Calculated longitudinal speed of sound and transverse speed of sound for crystals that contain gallium

For 6 crystals that contain gallium we calculated the longitudinal speed of sound and transverse speed of sound with r2SCAN in the unnamed code, and the results are gathered in the table below.

```
crystal            longitudinal speed of sound (km/s)  transverse speed of sound (km/s)
ScGa2InO6 (P-3m1)                                7.37                               3.9
YGa2InO6 (P-3m1)                                 6.94                               3.6
Ga5AsP4 (I-4)                                    6.02                               3.6
YGaO3 (R3c)                                      6.45                               3.5
Ga3InAs4 (P-43m)                                 4.78                               2.8
Ga2SbAs (Pmc2_1)                                 4.59                               2.7
```

The highest longitudinal speed of sound in the table belongs to ScGa2InO6 (7.37 km/s), and the lowest to Ga2SbAs (4.59 km/s). Crystals with a higher transverse speed of sound mostly have a higher longitudinal speed of sound as well, although the trend is not strict. Ga5AsP4 and YGaO3 break the pattern: Ga5AsP4 has the higher transverse speed of sound of the two (3.6 km/s versus 3.5 km/s), and still its longitudinal speed of sound (6.02 km/s) is lower than that of YGaO3 (6.45 km/s). The 3 crystals that contain oxygen have a mean longitudinal speed of sound of 6.92 km/s, while the others average 5.13 km/s.